# Table of Debye temperature, minimum optical phonon frequency and maximum zone-centre phonon frequency without LO shift for crystals of space group P3m1 that contain silver

Listed here are the Debye temperature, minimum optical phonon frequency and maximum zone-centre phonon frequency without LO shift of 8 crystals of space group P3m1 that contain silver, each value calculated with EAM in LAMMPS.

```
crystal   elastic Debye temperature (K)  min. optical phonon at Γ (cm⁻¹)  max. phonon at Γ, no LO shift (cm⁻¹)
Cu3AgPt2                          252.4                            32.88                                254.70
TiAlAg                            256.7                            67.63                                243.99
Ni3CuAg2                          264.0                            21.48                                278.92
NiAg                              271.8                            57.74                                257.77
Al2Cu3Ag                          292.2                            43.11                                277.06
Co3CuAg2                          298.0                            23.16                                297.98
Co5CuAg6                          298.4                            24.02                                275.01
Co10NiAg                          375.9                            32.11                                316.69
```

In this table the highest minimum optical phonon frequency belongs to TiAlAg, with 67.63 cm⁻¹, and the lowest minimum optical phonon frequency to Ni3CuAg2, with 21.48 cm⁻¹. I find that a higher minimum optical phonon frequency usually goes with a lower maximum zone-centre phonon frequency without LO shift here. The tendency does not hold for Co10NiAg and Ni3CuAg2. The minimum optical phonon frequency of Co10NiAg is higher (32.11 cm⁻¹ against 21.48 cm⁻¹), but its maximum zone-centre phonon frequency without LO shift (316.69 cm⁻¹) is higher than that of Ni3CuAg2 (278.92 cm⁻¹).